## Values of elastic constant C11 and lattice parameter c for crystals of space group P31m

This table contains calculated elastic constant C11 and lattice parameter c for 9 crystals of space group P31m. Method: PET-OMat-S+D3(BJ). Code: UPET 0.3.1.

```
crystal      C11 (GPa)  c (Å)
MgZn3Sn2Se6      56.19  7.683
Hg6TeS5          68.56  6.971
Cd6TeS5          75.21  6.888
MgZn3Be2Se6     106.56  6.366
Zn6TeS5         110.57  6.367
ScIn5N6         206.82  5.694
In5BN6          230.05  5.439
Sc2Al3InN6      253.43  5.366
AlGa3In2N6      283.67  5.349
```

A larger lattice parameter c mostly goes with a lower elastic constant C11 in these crystals. The trend does not hold for Zn6TeS5 relative to MgZn3Be2Se6: lattice parameter c 6.367 Å against 6.366 Å, elastic constant C11 110.57 GPa against 106.56 GPa. The crystal with the larger lattice parameter c thus has the higher elastic constant C11. Of the crystals listed, AlGa3In2N6 has the highest elastic constant C11 (283.67 GPa) and MgZn3Sn2Se6 the lowest (56.19 GPa). The 4 crystals that contain indium have a mean elastic constant C11 of 243.49 GPa, the remaining ones 83.42 GPa. In the series Zn6TeS5 110.57 GPa, Cd6TeS5 75.21 GPa, Hg6TeS5 68.56 GPa, only one element changes, descending its group, and the elastic constant C11 falls at every step.